# Calculated distance to the site's neighbours, gap between filled and empty levels and change in volume per atom of point defects in crystals that contain oxygen

The table below gives the distance to the site's neighbours, gap between filled and empty levels and change in volume per atom of 6 point defects in crystals that contain oxygen, all calculated with PBE in VASP 6.6.1.

| crystal | crystal structure | defect | mean distance to neighbours (Å) | gap between filled and empty levels (eV) | change in volume (%) |
|---|---|---|---|---|---|
| MgSn2PbO6 | R3 | Cl-doped, cell of 30 atoms | 2.6886 | 0.0 | 5.647 |
| Zr2SiGeO8 | I-4 | Hf-doped, cell of 24 atoms | 2.2144 | 4.0 | −0.488 |
| ZrHfO4 | Cmmm | 25% Ga | 2.0515 | 0.0 | −1.745 |
| ScNbPb2O6 | Amm2 | 8.33% N | 2.2117 | 0.0 | 0.663 |
| NbPO5 | P4/nmm | V-doped, cell of 28 atoms | 1.7048 | 2.5 | 2.590 |
| InNi2SbO6 | R3 | 12.5% Zn | 2.1506 | 0.1 | 0.433 |

Close agreement in distance to the site's neighbours between Hf-doped Zr2SiGeO8 and ScNbPb2O6 with 8.33% N (2.2144 Å against 2.2117 Å) is not matched in gap between filled and empty levels, where the values are 4.0 eV and 0.0 eV. The values give no sign of a systematic link between the distance to the site's neighbours and the gap between filled and empty levels.